Consider the 10 crystals that contain calcium in the table below, whose formation energy and band gap have been obtained from PBE calculations run in VASP.

```
crystal	structure	formation energy (eV/atom)	band gap (eV)
Ca2InN	Cmcm	-0.70	0.00
CaZrAl2O6	R32	-3.06	3.68
CaIn2Si2O8	P-3c1	-2.36	2.73
CaZrAg2Te4	Cmm2	-0.72	0.30
Ca5Si3	I4/mcm	-0.49	0.00
CaSi2	CdI2 type	-0.36	0.00
CaGa2GeTe	P6_3mc	-0.47	0.00
CaZnCd2O4	P3m1	-1.53	0.62
Ca3MgF8	Cmmm	-3.77	6.49
NaCaIn3P4	P-43m	-0.34	0.51
```

Broadly speaking, the crystals with a larger band gap are those with a lower formation energy, though the link is a tendency rather than a rule. A case that runs against it is NaCaIn3P4, whose band gap of 0.51 eV exceeds the 0.00 eV of Ca2InN, while its formation energy of −0.34 eV/atom is higher than the value for Ca2InN, −0.70 eV/atom. Averaging the formation energy over the 3 crystals that contain oxygen gives −2.32 eV/atom, compared with −0.98 eV/atom for the rest.

Band gaps calculated with PBE are usually smaller than measured ones.